### Crystals that contain lithium: Young's modulus, transverse speed of sound, Poisson's ratio and bulk modulus

The table lists the Young's modulus, transverse speed of sound, Poisson's ratio and bulk modulus of 7 crystals that contain lithium, which we calculate with PBEsol in VASP 6.6.1.

```
crystal                Young's modulus (GPa)  transverse speed of sound (km/s)  Poisson's ratio  bulk modulus (GPa)
K3LiI4 (Pm-3m)                         17.49                             1.435           0.2859                13.6
CsLiF2 (P4/mmm)                        36.44                             1.987           0.3070                31.5
LiBePS4 (I-4)                          50.92                             2.995           0.2751                37.7
Li2Mg2BiAs (P-4m2)                     69.99                             2.594           0.2130                40.6
LiInCd2Se4 (I-42m)                     37.88                             1.665           0.3454                40.8
LiZnSb (half-Heusler)                  72.37                             2.376           0.2460                47.5
BaLi2Ta2O7 (I4/mmm)                   198.77                             3.367           0.2161               116.7
```

LiInCd2Se4 has the highest Poisson's ratio in the table (0.3454), and Li2Mg2BiAs has the lowest Poisson's ratio (0.2130). The data show a broad trend in which the Poisson's ratio is lower where the Young's modulus is higher. Compared with K3LiI4, LiInCd2Se4 has a higher Young's modulus (37.88 GPa against 17.49 GPa) but a higher Poisson's ratio (0.3454 against 0.2859), contrary to the trend.